The table lists the change in volume per atom and distance to the site's neighbours of 11 bismuth-doped crystals, calculated with PBE in VASP.

```json
[
  {"crystal": "GeTe", "crystal structure": "R3m", "defect": "Bi-doped, cell of 32 atoms", "change in volume (%)": -0.548, "mean distance to neighbours (Å)": 2.89},
  {"crystal": "Ca3TeC", "crystal structure": "Pm-3m", "defect": "Bi-doped, cell of 35 atoms", "change in volume (%)": -0.252, "mean distance to neighbours (Å)": 3.52},
  {"crystal": "CdHg3Te2Se2", "crystal structure": "Cmm2", "defect": "Bi-doped, cell of 32 atoms", "change in volume (%)": 0.371, "mean distance to neighbours (Å)": 2.86},
  {"crystal": "Si2GeSn", "crystal structure": "P-4m2", "defect": "Bi-doped, +0.75% biaxial strain in the (001) plane, cell of 32 atoms", "change in volume (%)": 0.609, "mean distance to neighbours (Å)": 2.71},
  {"crystal": "SnSe", "crystal structure": "rock salt", "defect": "Bi-doped, cell of 32 atoms", "change in volume (%)": 1.534, "mean distance to neighbours (Å)": 3.02},
  {"crystal": "SiGe", "crystal structure": "R3m", "defect": "Bi-doped, cell of 42 atoms", "change in volume (%)": 1.828, "mean distance to neighbours (Å)": 2.71},
  {"crystal": "Cd3SeS2", "crystal structure": "C2", "defect": "Bi-doped, cell of 24 atoms", "change in volume (%)": 2.872, "mean distance to neighbours (Å)": 3.23},
  {"crystal": "Al2HgS4", "crystal structure": "spinel", "defect": "Bi-doped, cell of 28 atoms", "change in volume (%)": 2.956, "mean distance to neighbours (Å)": 2.66},
  {"crystal": "SiGeSn", "crystal structure": "P3m1", "defect": "Bi-doped, cell of 24 atoms", "change in volume (%)": 3.457, "mean distance to neighbours (Å)": 2.85},
  {"crystal": "Si3Ge3N8", "crystal structure": "C2", "defect": "Bi-doped, cell of 28 atoms", "change in volume (%)": 6.230, "mean distance to neighbours (Å)": 2.21},
  {"crystal": "GeSnO4", "crystal structure": "P2/c", "defect": "Bi-doped, cell of 24 atoms", "change in volume (%)": 6.894, "mean distance to neighbours (Å)": 2.18}
]
```

Where the change in volume per atom is larger, the distance to the site's neighbours is usually smaller. One exception is Bi-doped Cd3SeS2. It has a larger change in volume per atom than Bi-doped CdHg3Te2Se2, 2.872 % against 0.371 %, but a larger distance to the site's neighbours, 3.23 Å against 2.86 Å. Bi-doped Ca3TeC has the largest distance to the site's neighbours in the table (3.52 Å). The smallest belongs to Bi-doped GeSnO4 (2.18 Å). A mean distance to the site's neighbours of 2.59 Å holds for the 6 crystals that contain germanium, and one of 3.06 Å for the others.